## Calculated Fermi velocity and density of states near the Fermi level of crystals of the WC type

Calculations with PBE in PySCF 2.15.1 gave the Fermi velocity and density of states near the Fermi level of 13 crystals of the WC type, which are listed here. Structural relaxation preceded these calculations and was carried out with PBEsol. The mean atomic mass is not a calculated result but follows from the formula.

```
crystal  mean Fermi velocity (×10⁵ m/s)  DOS within 0.2 eV of the Fermi level (states/eV per atom)  mean atomic mass (u)
SiC                              10.870                                                      0.283                    20
WN                                7.215                                                      0.498                    99
MoP                               6.355                                                      0.378                    63
MoC                               5.749                                                      0.209                    54
RuMo                              5.180                                                      0.888                    99
CoPt                              3.896                                                      0.933                   127
NbC                               3.824                                                      0.781                    52
CoAg                              3.762                                                      0.874                    83
TaC                               3.717                                                      0.807                    96
CoCu                              3.538                                                      0.876                    61
MnCo                              3.187                                                      1.289                    57
CuIr                              3.004                                                      1.199                   128
ErSc                              0.631                                                      6.326                   106
```

As a rule, though with exceptions, the crystals with a higher density of states near the Fermi level have a lower Fermi velocity. The tendency does not hold for RuMo and TaC. The density of states near the Fermi level of RuMo is higher, 0.888 states/eV per atom against 0.807 states/eV per atom, but its Fermi velocity, 5.180 ×10⁵ m/s, is higher than that of TaC, 3.717 ×10⁵ m/s. The density of states near the Fermi level ranges from 0.209 states/eV per atom for MoC to 6.326 states/eV per atom for ErSc.